# Calculated net spin moment per atom and degree of spin polarisation near the Fermi level for a set of crystals that contain ruthenium

Calculations with PBE in GPAW provided the net spin moment per atom and degree of spin polarisation near the Fermi level of the 7 crystals that contain ruthenium collected in the following table. Prior to these calculations, the structures were relaxed with PBEsol.

| crystal | net moment per atom (μB) | degree of spin polarisation (%) |
|---|---|---|
| CoNiRu (P3m1) | 0.6 | 19.6 |
| SrRuO3 (I4/mcm) | 0.3 | 25.9 |
| SrCaRu2O6 (I-42m) | 0.3 | 29.5 |
| Fe3RuSn4 (R3) | 0.6 | 66.6 |
| Sr2NbRuO6 (C2/m) | 0.1 | 82.1 |
| CrAlRu2 (Heusler) | 0.3 | 86.0 |
| K2AgRuF6 (Fm-3m) | 0.1 | 100.0 |

The values of the degree of spin polarisation near the Fermi level span the interval between 19.6 %, found for CoNiRu, and 100.0 %, found for K2AgRuF6. In general, the degree of spin polarisation near the Fermi level tends to be lower where the net spin moment per atom is larger. One deviation concerns Fe3RuSn4 and SrRuO3. The net spin moment per atom is larger for Fe3RuSn4, at 0.6 μB against 0.3 μB, but the degree of spin polarisation near the Fermi level of Fe3RuSn4, 66.6 %, is higher than that of SrRuO3, 25.9 %.